## Maximum atomic spin moment, gap between filled and empty levels and distance to the site's neighbours calculated for selenium-doped crystals that contain oxygen

Calculated values of the maximum atomic spin moment, gap between filled and empty levels and distance to the site's neighbours are reported for 9 selenium-doped crystals that contain oxygen. VASP 6.6.1 was used throughout, with PBEsol as the method.

```
crystal     crystal structure                                                               defect  max. spin moment of an atom (μB)  gap between filled and empty levels (eV)  mean distance to neighbours (Å)
LiBrO4                      –                                    Se-doped, sheet, cell of 24 atoms                             0.189                                      0.17                           1.6641
CsClO3                    R3m                                           Se-doped, cell of 35 atoms                             0.192                                      0.63                           1.6813
NaClO3                 P2_1/m                                           Se-doped, cell of 30 atoms                             0.221                                      0.50                           1.6814
AlH6ClO4                 C2/c                                           Se-doped, cell of 48 atoms                             0.511                                      0.44                           2.2705
LiH2BrO                  Cmcm                                           Se-doped, cell of 40 atoms                             0.450                                      0.00                           2.2868
KZn2BCl2O3                R32                                           Se-doped, cell of 36 atoms                             0.489                                      0.00                           2.3325
Na6BrClO2               Fm-3m                                           Se-doped, cell of 40 atoms                             0.138                                      0.00                           3.1095
YClO                   P4/nmm  Se-doped, −1.5% biaxial strain in the (001) plane, cell of 24 atoms                             0.410                                      0.05                           3.3110
Pb2CBr2O3              P4/mbm                                           Se-doped, cell of 32 atoms                             0.364                                      0.00                           3.4728
```

In most cases, the gap between filled and empty levels is smaller where the distance to the site's neighbours is larger. This tendency does not hold for Se-doped YClO and Se-doped LiH2BrO. Although Se-doped YClO has the larger distance to the site's neighbours of the two (3.3110 Å against 2.2868 Å), its gap between filled and empty levels, 0.05 eV, is larger than that of Se-doped LiH2BrO, 0.00 eV. The distance to the site's neighbours of Se-doped AlH6ClO4 and Se-doped LiH2BrO is almost the same (2.2705 Å and 2.2868 Å), but their gap between filled and empty levels differs clearly (0.44 eV and 0.00 eV). The smallest distance to the site's neighbours is obtained for Se-doped LiBrO4, with 1.6641 Å, and the largest for Se-doped Pb2CBr2O3, with 3.4728 Å.